# Progress table: mean nearest-neighbour distance, density and formation energy of crystals that contain platinum

In this round I calculated mean nearest-neighbour distance, density and formation energy for 9 crystals that contain platinum using VASP with PBE, and I list the values here. The mean atomic mass column is taken from the formulas and not from any of the runs.

| crystal | structure | mean atomic mass (u) | mean nearest-neighbour distance (Å) | density (g/cm³) | formation energy (eV/atom) |
|---|---|---|---|---|---|
| Fe2Ni3Pt3 | P-4m2 | 109.1 | 2.61 | 13.8 | -0.18 |
| HgPtPb4 | I422 | 204.1 | 3.07 | 12.5 | -0.03 |
| CaPt6PbO8 | Pm-3 | 96.6 | 2.15 | 12.5 | -0.79 |
| FeNi6Pt | P4/mmm | 75.4 | 2.50 | 10.7 | -0.07 |
| NiPtSn2 | Pnnm | 122.8 | 2.66 | 10.5 | -0.42 |
| Co2Ni9Pt | P-3m1 | 70.1 | 2.48 | 10.2 | -0.01 |
| Hf2CoPt2Si4 | Imm2 | 102.0 | 2.45 | 9.9 | -0.47 |
| Li2Pt4BiAsO8 | P4mm | 75.4 | 2.01 | 9.5 | -1.01 |
| BaPtF6 | R-3 | 55.8 | 2.05 | 5.1 | -2.39 |

As far as I can see, the mean nearest-neighbour distance tends to follow the formation energy: where the formation energy is higher, the mean nearest-neighbour distance is usually larger too. The trend does not hold for Co2Ni9Pt and NiPtSn2. Although the formation energy of Co2Ni9Pt is higher (-0.01 eV/atom compared with -0.42 eV/atom), its mean nearest-neighbour distance of 2.48 Å is smaller than the 2.66 Å of NiPtSn2. I find the highest formation energy for Co2Ni9Pt, at -0.01 eV/atom, and the lowest formation energy for BaPtF6, at -2.39 eV/atom. I split the table: the mean formation energy is -0.17 eV/atom for the 4 crystals that contain nickel and -0.94 eV/atom for the remaining ones.